### A table of density of states near the Fermi level, density and mean nearest-neighbour distance for crystals that contain strontium

Below are 8 crystals that contain strontium with their density of states near the Fermi level, density and mean nearest-neighbour distance, calculated with PBEsol+D3(BJ) using GPAW.

| crystal | DOS within 0.2 eV of the Fermi level (states/eV per atom) | density (g/cm³) | mean nearest-neighbour distance (Å) |
|---|---|---|---|
| SrAgO2 (P4/mmm) | 0.2 | 6.688 | 2.22 |
| SrCuO2 (P4/mmm) | 0.2 | 5.986 | 2.10 |
| SrAl2GaSi (P-3m1) | 0.3 | 3.599 | 2.65 |
| SrZn5 (P6/mmm) | 0.4 | 6.774 | 2.66 |
| SrGa2 (P6/mmm) | 0.5 | 5.185 | 2.77 |
| SrN2 (I4/mmm) | 0.5 | 4.451 | 1.65 |
| SrHg (CsCl type) | 0.6 | 8.360 | 3.34 |
| SrLiO2 (P4/mmm) | 0.8 | 4.108 | 2.10 |

There is no obvious link between the mean nearest-neighbour distance and the density of states near the Fermi level here.